Table of density of states near the Fermi level and Fermi velocity for crystals of two elements

For 12 crystals of two elements, I ran HSE06 calculations in the unnamed code and collected the density of states near the Fermi level and Fermi velocity in the table below. The crystal structures were relaxed with r2SCAN beforehand, and these calculations use those geometries. Unlike the other columns, the mean atomic mass comes from the formula, not from the calculations.

```
crystal,structure,DOS within 0.2 eV of the Fermi level (states/eV per atom),mean Fermi velocity (×10⁵ m/s),mean atomic mass (u)
Pt2Si,I4/mmm,0.208,12.5,139
Cu3Ag,Cmmm,0.239,13.3,75
NiRu,P4/nmm,0.977,4.9,80
InAu3,Pmm2,0.237,13.5,176
Ni3Ge,Cu3Au type,0.363,1.9,62
Zn3Pt,P-6m2,0.271,8.6,98
CoS,NiAs type,0.343,5.8,45
GaSe,P6_3/mmc,0.270,7.2,74
Ni3Si,Cu3Au type,0.333,1.9,51
CuAu3,Cmmm,0.250,12.6,164
TaRu3,Cu3Au type,0.887,6.0,121
CoW,P4/mmm,0.356,8.7,121
```

Averaged over the 3 entries that contain nickel, the Fermi velocity is 2.9 ×10⁵ m/s. The remaining crystals average 9.8 ×10⁵ m/s. There is a tendency for the density of states near the Fermi level to be lower where the Fermi velocity is higher. The trend breaks for TaRu3 and Ni3Si. Although TaRu3 has the higher Fermi velocity of the two (6.0 ×10⁵ m/s and 1.9 ×10⁵ m/s), its density of states near the Fermi level is higher, at 0.887 states/eV per atom against 0.333 states/eV per atom.